Calculated lattice parameter a and formation energy of crystals with the Heusler structure that contain nickel

For 8 crystals with the Heusler structure that contain nickel, the lattice parameter a and formation energy were calculated with optB88-vdW using VASP 6.6.1. The results are given in the table.

```
crystal  a (Å)  formation energy (eV/atom)
TiAlNi2  5.883                      -0.644
Al2CoNi  5.740                      -0.616
LiAl2Ni  5.883                      -0.495
AlNiCu2  5.784                      -0.215
NiCu2Sn  6.081                       0.060
NiCu2Sb  6.151                       0.172
NiCu2Pb  6.236                       0.289
NiCu2Bi  6.320                       0.305
```

Among the listed crystals, the formation energy is highest for NiCu2Bi (0.305 eV/atom) and lowest for TiAlNi2 (-0.644 eV/atom). For most pairs of crystals in the table, the one with the higher formation energy also has the larger lattice parameter a. An exception is AlNiCu2: its formation energy is higher than that of TiAlNi2 (-0.215 eV/atom against -0.644 eV/atom), yet its lattice parameter a is smaller (5.784 Å against 5.883 Å). A mean formation energy of 0.122 eV/atom is found for the 5 crystals that contain copper, and one of -0.585 eV/atom for the rest.